### Table of elastic constant C12, Debye temperature, elastic constant C11 and elastic constant C13 for crystals of space group P6/mmm

For 17 crystals of space group P6/mmm, the table reports the elastic constant C12, Debye temperature, elastic constant C11 and elastic constant C13 as calculated with PBEsol in the unnamed code.

```
crystal    C12 (GPa)  elastic Debye temperature (K)  C11 (GPa)  C13 (GPa)
ThLaIr6B4      132.4                            380        483        219
TaB2           148.3                            656        625        214
NbB2           123.3                            884        618        196
Cu3W4          279.4                            285        365        160
VB2            125.5                           1162        712        135
GaRu3Ge2       195.6                            317        239        119
ScNbB4          58.3                           1051        620        115
ThV2H2         109.2                            281        166        107
CdRe3Ge2       159.0                            332        364        107
TaCu2          122.9                            371        349        106
SrGa2Pt3        75.4                            299        229        105
CaPd5           94.5                            333        206         94
IrSn           135.0                            314        310         92
LaPd2Si3       120.9                            301        171         92
Ni3AuSn2       121.8                            298        207         82
ThAg2           83.8                            226        178         64
Ti4Al3          45.1                            640        266         61
```

The Debye temperature and the elastic constant C11 mostly rise together: a higher Debye temperature usually comes with a higher elastic constant C11. CaPd5 runs against this trend. Its Debye temperature is higher than that of Cu3W4 (333 K against 285 K), yet its elastic constant C11 is lower (206 GPa against 365 GPa). Averaged over the 5 crystals that contain boron, the Debye temperature is 827 K. The remaining crystals average 333 K. VB2 shows the highest Debye temperature in the table, at 1162 K, while ThAg2 shows the lowest Debye temperature, at 226 K.